Calculated mean nearest-neighbour distance, Young's modulus, elastic constant C13 and elastic constant C44 across crystals that contain tantalum

This table gathers 13 crystals that contain tantalum and gives the mean nearest-neighbour distance, Young's modulus, elastic constant C13 and elastic constant C44 of each, as LDA predicts them in VASP 6.6.1.

| crystal | structure | mean nearest-neighbour distance (Å) | Young's modulus (GPa) | C13 (GPa) | C44 (GPa) |
|---|---|---|---|---|---|
| YTaO4 | I-4m2 | 2.000 | 84 | 131 | 5 |
| K2TaNbS6 | P4/mmm | 2.584 | 115 | 43 | 31 |
| TaAl2Ni | I-4m2 | 2.652 | 144 | 132 | 58 |
| Na2TaNbO6 | R3 | 2.002 | 193 | 95 | 65 |
| Ba2TaFeO6 | P4/mmm | 2.121 | 239 | 98 | 110 |
| TaAs | I4_1md | 2.584 | 262 | 137 | 95 |
| NaTaO2 | P6_3/mmc | 2.168 | 299 | 68 | 90 |
| TiTaW2Mo4 | P4/mmm | 2.707 | 301 | 181 | 95 |
| TaP | I4_1md | 2.501 | 314 | 151 | 116 |
| TiTaCo6 | P4/mmm | 2.474 | 359 | 215 | 187 |
| TaMoC2 | P-6m2 | 2.191 | 494 | 176 | 176 |
| TaNbN2 | P-6m2 | 2.204 | 608 | 166 | 255 |
| Ta2NbN3 | R32 | 2.202 | 621 | 169 | 258 |

Crystals with a higher Young's modulus mostly have a higher elastic constant C13 as well. With a Young's modulus of 299 GPa, NaTaO2 outranks TaAl2Ni at 144 GPa. Its elastic constant C13, however, comes out lower: 68 GPa for NaTaO2 against 132 GPa for TaAl2Ni.